### Crystals that contain sulfur: minimum direct gaps

Listed here are 15 crystals that contain sulfur with their minimum direct gaps. The values come from calculations with HSE06@PBE, run in GPAW. All structures were first relaxed with PBE+D3(BJ). Being fixed by the formula, the mean atomic mass is listed for reference and was not calculated.

| crystal | structure | mean atomic mass (u) | minimum direct gap (eV) |
|---|---|---|---|
| Zr2Hf3S10 | P-3m1 | 69 | 2.579 |
| ZrSn2S6 | P-3m1 | 58 | 2.448 |
| ZrHf3S8 | P2/m | 74 | 1.857 |
| Mo4Se3S5 | Cm | 65 | 1.766 |
| BiSBr | Pnma | 107 | 2.756 |
| Mo3Se2S4 | Cm | 64 | 1.665 |
| GeSnSe2S2 | Cm | 69 | 0.932 |
| Hf2Se3S3 | Pm | 86 | 0.900 |
| Sn4SeS7 | Cm | 65 | 1.838 |
| ZnS | zinc blende | 49 | 3.341 |
| Sn3SeS5 | P3m1 | 66 | 1.917 |
| Mo2SeS3 | Cm | 61 | 1.891 |
| ZrHfSeS3 | Cm | 74 | 1.492 |
| W2SeS3 | P-3m1 | 90 | 2.194 |
| Al4Se3S3 | P2/m | 44 | 1.356 |

The mean atomic mass gives little guide to the minimum direct gap here. Averaged over the 10 crystals that contain selenium, the minimum direct gap is 1.595 eV, against 2.596 eV for the rest. The minimum direct gap ranges from 0.900 eV for Hf2Se3S3 to 3.341 eV for ZnS.